Table of density and mean nearest-neighbour distance: crystals of space group P-62m

For 10 crystals of space group P-62m, density and mean nearest-neighbour distance were calculated with r2SCAN in the unnamed code, and the table gives the results.

| crystal | density (g/cm³) | mean nearest-neighbour distance (Å) |
|---|---|---|
| Sc2Si | 3.2 | 2.8053 |
| Ti2Si | 4.4 | 2.5787 |
| TiO | 5.2 | 2.0076 |
| Zr2Si | 5.9 | 2.7866 |
| Mo2Si | 8.4 | 2.5303 |
| InCu5 | 9.2 | 2.5805 |
| TaNb5N6 | 9.5 | 2.2008 |
| InAg5 | 10.1 | 2.9285 |
| InPd5 | 11.5 | 2.7864 |
| Ta5NbN6 | 14.1 | 2.2014 |

The density is highest for Ta5NbN6 and lowest for Sc2Si. In these data, mean nearest-neighbour distance does not follow density in any clear way. For the 4 crystals that contain silicon, the density averages 5.5 g/cm³. The remaining crystals average 9.9 g/cm³.